The table gives the Young's modulus, density and elastic constant C44 of 7 crystals that contain tin, all of which I computed at the MACE-MPA-0 level using MACE.

```
crystal     structure  Young's modulus (GPa)  density (g/cm³)  C44 (GPa)
Al2SiSnO6          R3                    165              4.8         37
Y4Hf3SnO14       R-3m                    250              7.1        103
CuAu5Sn6        P-3m1                     45             10.5         18
Lu2Sn2O7        Fd-3m                    273              8.4         95
MoSiSn         P3_212                    168              8.3         70
AuPd2SnSb        P3m1                     23             10.6          3
In7Cu4Sn        P-43m                     53              7.4         18
```

Y4Hf3SnO14 shows the highest elastic constant C44 in the table, 103 GPa, while AuPd2SnSb shows the lowest, 3 GPa. In general, the elastic constant C44 is higher where the Young's modulus is higher, although the trend is not strict. Compare Lu2Sn2O7 and Y4Hf3SnO14. The Young's modulus of Lu2Sn2O7 is higher (273 GPa against 250 GPa), but its elastic constant C44 is lower (95 GPa against 103 GPa), contrary to the tendency.